Calculated volume per atom, density and bulk modulus for crystals of two elements

We calculate the volume per atom, density and bulk modulus of 15 crystals of two elements with PBEsol, running SIESTA, and collect the results in this table. We derive the mean atomic mass from the chemical formula, not from the calculations.

<table>
<tr><th>crystal</th><th>volume per atom (Å³)</th><th>density (g/cm³)</th><th>bulk modulus (GPa)</th><th>mean atomic mass (u)</th></tr>
<tr><td>NiAu3 (Cu3Au type)</td><td>15.574</td><td>17.316</td><td>188.2</td><td>162</td></tr>
<tr><td>AgAu3 (Cu3Au type)</td><td>16.983</td><td>17.081</td><td>154.4</td><td>175</td></tr>
<tr><td>NbMo (Cmmm)</td><td>16.365</td><td>9.582</td><td>236.2</td><td>94</td></tr>
<tr><td>MgPd3 (Cu3Au type)</td><td>14.938</td><td>9.548</td><td>156.9</td><td>86</td></tr>
<tr><td>MnNi (CsCl type)</td><td>11.836</td><td>7.971</td><td>176.5</td><td>57</td></tr>
<tr><td>NiO (rock salt)</td><td>8.743</td><td>7.093</td><td>184.9</td><td>37</td></tr>
<tr><td>ZrGe (rock salt)</td><td>20.019</td><td>6.796</td><td>124.4</td><td>82</td></tr>
<tr><td>ZrO2 (P4_2/mnm)</td><td>12.743</td><td>5.352</td><td>209.6</td><td>41</td></tr>
<tr><td>LaAs (P6_3/mmc)</td><td>34.960</td><td>5.078</td><td>57.8</td><td>107</td></tr>
<tr><td>NaAs2 (cubic Laves)</td><td>21.763</td><td>4.396</td><td>52.9</td><td>58</td></tr>
<tr><td>YSb (zinc blende)</td><td>40.383</td><td>4.331</td><td>40.9</td><td>105</td></tr>
<tr><td>AlSb (zinc blende)</td><td>29.607</td><td>4.171</td><td>54.3</td><td>74</td></tr>
<tr><td>CsBr (rock salt)</td><td>44.317</td><td>3.987</td><td>18.4</td><td>106</td></tr>
<tr><td>TiSi (NiAs type)</td><td>16.416</td><td>3.841</td><td>71.0</td><td>38</td></tr>
<tr><td>Na3Sb (P6_3/mmc)</td><td>29.045</td><td>2.726</td><td>21.2</td><td>48</td></tr>
</table>

Na3Sb shows the lowest density (2.726 g/cm³), while NiAu3 shows the highest (17.316 g/cm³). A higher density generally goes with a higher bulk modulus in this table.

Compare AgAu3 with ZrO2: AgAu3 has a higher density (17.081 g/cm³ against 5.352 g/cm³), and still its bulk modulus is lower (154.4 GPa against 209.6 GPa). The density of NaAs2 (4.396 g/cm³) is higher than that of TiSi (3.841 g/cm³), and still the bulk modulus of NaAs2, 52.9 GPa, is lower than the 71.0 GPa of TiSi. This pair also runs against the tendency.